I calculated the densities of states near the Fermi level of 9 crystals of space group R3m with revTPSS in VASP 6.6.1 and list the results in the table below. The geometries come from an earlier relaxation with PBE, not from the method used for the properties. I list the mean atomic mass for reference. It follows from the chemical formula rather than from the calculations.

| crystal | mean atomic mass (u) | DOS within 0.2 eV of the Fermi level (states/eV per atom) |
|---|---|---|
| TaSiC2 | 58 | 0.382 |
| Ni3Cu3Sn2 | 76 | 0.474 |
| GaBSb2 | 81 | 0.063 |
| GaInSbP | 84 | 0.149 |
| BaHfCCl | 91 | 0.353 |
| Cu3Ag3Sn2 | 94 | 0.239 |
| BaHfSiCl | 95 | 0.520 |
| BaHfGeCl | 106 | 0.606 |
| SiPb3 | 162 | 0.291 |

I find the highest density of states near the Fermi level for BaHfGeCl and the lowest for GaBSb2, at 0.606 states/eV per atom and 0.063 states/eV per atom respectively. Within this table, the mean atomic mass and the density of states near the Fermi level appear to be unrelated. Among the crystals, 3 contain chlorine. Their mean density of states near the Fermi level is 0.493 states/eV per atom, compared with 0.266 states/eV per atom for the others.